# Computed density, volume per atom and maximum atomic spin moment of crystals of space group I4_1md

The table contains 6 crystals of space group I4_1md together with their density, volume per atom and maximum atomic spin moment, which were calculated with PBEsol in GPAW 26.7.0.

```
crystal  density (g/cm³)  volume per atom (Å³)  max. spin moment of an atom (μB)
CeAlSi              5.17                20.884                             0.642
CeAlGe              6.15                21.584                             0.690
CeAlSn              6.36                24.865                             0.788
HfVO4               7.29                11.146                             0.971
TaVO4               7.49                10.931                             1.685
TaCrO4              7.62                10.778                             2.627
```

CeAlSn came out with the largest volume per atom, 24.865 Å³, and TaCrO4 with the smallest volume per atom, 10.778 Å³. Crystals with a larger maximum atomic spin moment tended to have a smaller volume per atom. CeAlSn and CeAlSi went against this. With 0.788 μB, CeAlSn had a larger maximum atomic spin moment than CeAlSi, which had 0.642 μB. Even so, the volume per atom of CeAlSn, 24.865 Å³, was larger than that of CeAlSi, 20.884 Å³. Averaged over the 3 crystals that contain oxygen, the volume per atom was 10.952 Å³. For the other crystals it was 22.444 Å³. The volume per atom increased steadily along the series CeAlSi 20.884 Å³, CeAlGe 21.584 Å³, CeAlSn 24.865 Å³, in which one element moved down its group.